The table below gives the formation energy and lattice parameter a of 12 crystals of space group P-3m1 that contain nitrogen. I calculated all values with LDA in SIESTA 5.4.2.

```
crystal  formation energy (eV/atom)  a (Å)
YIn5N6                      -0.5507   3.32
ScBN2                       -0.6969   2.89
WMoN2                       -0.9474   2.83
WMo2N3                      -0.9919   2.82
CrMo2N3                     -1.0684   2.78
NbMo2N3                     -1.2539   2.85
AlMoN2                      -1.2990   2.81
ScInN2                      -1.3948   3.21
ScGaN2                      -1.5587   3.07
YAl5N6                      -1.7441   2.95
TiVN2                       -1.9213   2.81
ScAlN2                      -2.1623   3.00
```

At 3.32 Å, the lattice parameter a of YIn5N6 is the largest in the set. The smallest lattice parameter a belongs to CrMo2N3, with 2.78 Å. In this table, the formation energy and the lattice parameter a show no clear relation to each other.